Results for films that contain sulfur: electron affinity and minimum direct gap

The table lists the electron affinity and minimum direct gap of 8 films that contain sulfur, as calculated with HSEsol in VASP. Structural relaxation had been carried out separately, with r2SCAN, prior to these calculations.

| crystal | crystal structure | film | electron affinity (eV) | minimum direct gap (eV) |
|---|---|---|---|---|
| K2S(111) | antifluorite | 17.2 Å | 0.986 | 3.046 |
| YbS(001) | rock salt | 14.1 Å | 2.901 | 2.784 |
| MgCdS2(11-20) | R3m | 4.1 Å | 3.310 | 3.809 |
| BaAg2SnS4(010) | I222 | 3.6 Å | 3.514 | 3.075 |
| Cd5TeSe2S2(100) | I-4m2 | 4.3 Å | 3.579 | 2.356 |
| InCdSbS(11-20) | R3m | 8.8 Å | 3.759 | 1.759 |
| Ga2GeS(110) | I-42d | 15.8 Å | 3.809 | 1.606 |
| Cu2GeS3(010) | Cc | 5.6 Å | 5.237 | 1.354 |

The largest minimum direct gap in the table is found for MgCdS2(11-20) (3.809 eV), the smallest for Cu2GeS3(010) (1.354 eV). Crystals with a larger minimum direct gap mostly have a smaller electron affinity.

An exception is seen for MgCdS2(11-20) and K2S(111): MgCdS2(11-20) has the larger minimum direct gap of the two (3.809 eV against 3.046 eV), yet its electron affinity is larger (3.310 eV against 0.986 eV). Values of electron affinity of 0.986 eV for K2S(111) and 3.514 eV for BaAg2SnS4(010) are found, despite nearly equal values of minimum direct gap of 3.046 eV and 3.075 eV.